## Computed Young's modulus, elastic constant C44 and elastic constant C33 for crystals of 5 elements

The table below lists the Young's modulus, elastic constant C44 and elastic constant C33 of 15 crystals of 5 elements. All values were calculated with MACE-MPA-0 in MACE 0.3.16.

| crystal | structure | Young's modulus (GPa) | C44 (GPa) | C33 (GPa) |
|---|---|---|---|---|
| NaLi3Nb2Sb2O12 | R3 | 208.1 | 96.74 | 229.0 |
| BaSrHfSnO6 | P4/mmm | 224.6 | 81.62 | 282.0 |
| HfNbSiGeO8 | I-4m2 | 218.8 | 78.69 | 391.6 |
| YMn6Si2Ge2Sn2 | P6/mmm | 191.1 | 77.16 | 299.3 |
| BaSrHfPbO6 | P4_2/mmc | 190.3 | 66.42 | 262.7 |
| NaTiSnBiO6 | R3 | 168.0 | 66.03 | 184.0 |
| Mn2Fe2Co2PdPt | R3m | 151.4 | 51.08 | 277.5 |
| TiTa2RuPb4O12 | I4/mmm | 163.5 | 50.24 | 242.9 |
| Mg2Zn2Ge3SnO12 | R3 | 177.3 | 47.52 | 238.5 |
| Cu4SiGeSn2O12 | R3 | 151.4 | 45.25 | 263.0 |
| TiAlRuBiO6 | R3 | 114.2 | 42.75 | 194.2 |
| TiTa4NbC2N4 | P3m1 | 265.1 | 40.67 | 563.2 |
| NaTaNbAgO6 | R3 | 77.1 | 16.58 | 81.2 |
| RbYb2TlSe2S2 | R3m | 19.8 | 7.96 | 42.2 |
| Na2SnBiAsS6 | P3 | 26.1 | 4.05 | 36.4 |

Of the crystals in the table, TiTa4NbC2N4 had the highest Young's modulus, at 265.1 GPa, and RbYb2TlSe2S2 the lowest, at 19.8 GPa. In most cases, a higher elastic constant C33 was accompanied by a higher Young's modulus.

This did not hold for Mn2Fe2Co2PdPt and NaLi3Nb2Sb2O12. The elastic constant C33 of Mn2Fe2Co2PdPt, 277.5 GPa, exceeded that of NaLi3Nb2Sb2O12, 229.0 GPa, but the Young's modulus of Mn2Fe2Co2PdPt was lower, at 151.4 GPa against 208.1 GPa. A mean Young's modulus of 211.2 GPa was found for the 3 crystals that contain hafnium, and one of 142.8 GPa for the rest.